## Change in volume per atom, substitution energy and distance to the site's neighbours for oxygen-doped crystals

This table lists change in volume per atom, substitution energy and distance to the site's neighbours for 10 oxygen-doped crystals. All values were calculated with MACE-MPA-0 in MACE.

| crystal | crystal structure | defect | change in volume (%) | substitution energy (eV) | mean distance to neighbours (Å) |
|---|---|---|---|---|---|
| AlGa5As6 | R3 | O-doped, cell of 24 atoms | -3.479 | -1.8 | 2.2676 |
| TaNbN2 | P-6 | O-doped, cell of 36 atoms | 0.206 | -1.2 | 2.2043 |
| Ti5C2N3 | C2/m | O-doped, cell of 30 atoms | -0.245 | -3.5 | 2.1982 |
| GaInN2 | R3m | O-doped, cell of 28 atoms | 0.233 | -2.9 | 2.1665 |
| HfTi3N2 | Amm2 | O-doped, cell of 24 atoms | 0.280 | -1.7 | 2.1348 |
| Ge3N4 | Fd-3m | O-doped, cell of 28 atoms | 1.554 | -1.9 | 2.0797 |
| AlN | zinc blende | O-doped, cell of 54 atoms | 0.636 | -2.1 | 1.9898 |
| Si5GeN8 | R-3m | O-doped, cell of 28 atoms | 0.904 | -1.7 | 1.9818 |
| NbAsP | C2/m | O-doped, cell of 36 atoms | -0.730 | -0.3 | 1.6644 |
| CdSiN2 | R3m | O-doped, cell of 28 atoms | -0.712 | -4.0 | 1.6162 |

The substitution energies and the distances to the site's neighbours in this table are not clearly related. The substitution energy ranges from -4.0 eV for O-doped CdSiN2 to -0.3 eV for O-doped NbAsP. Defect energies use the pure elements as the reference for exchanged atoms. Every defect is neutral.